For 13 crystals of space group Pmn2_1, the following table gives the mean nearest-neighbour distance and density. These values come from calculations with r2SCAN, carried out in VASP 6.6.1.

```
crystal,mean nearest-neighbour distance (Å),density (g/cm³)
SiP2C,1.8959,2.9
TaWO4,1.9828,10.4
ZrNbO4,2.0410,5.5
Ga2AsN,2.0722,5.8
SiSn2C,2.2391,6.1
Si3Ge,2.3626,3.1
CdSnP2,2.4916,4.7
Pd2SiSn,2.5398,8.7
Ag8SnSe6,2.5840,6.9
GaIn2Sb2As,2.6223,5.6
HgCdSe2,2.6644,6.7
In2SbAs,2.6916,5.6
Cd2TeSe,2.7022,5.6
```

No clear trend emerges when the mean nearest-neighbour distance is set against the density for the crystals listed here. Of all the crystals in the table, Cd2TeSe has the largest mean nearest-neighbour distance, at 2.7022 Å, whereas SiP2C has the smallest mean nearest-neighbour distance, at 1.8959 Å.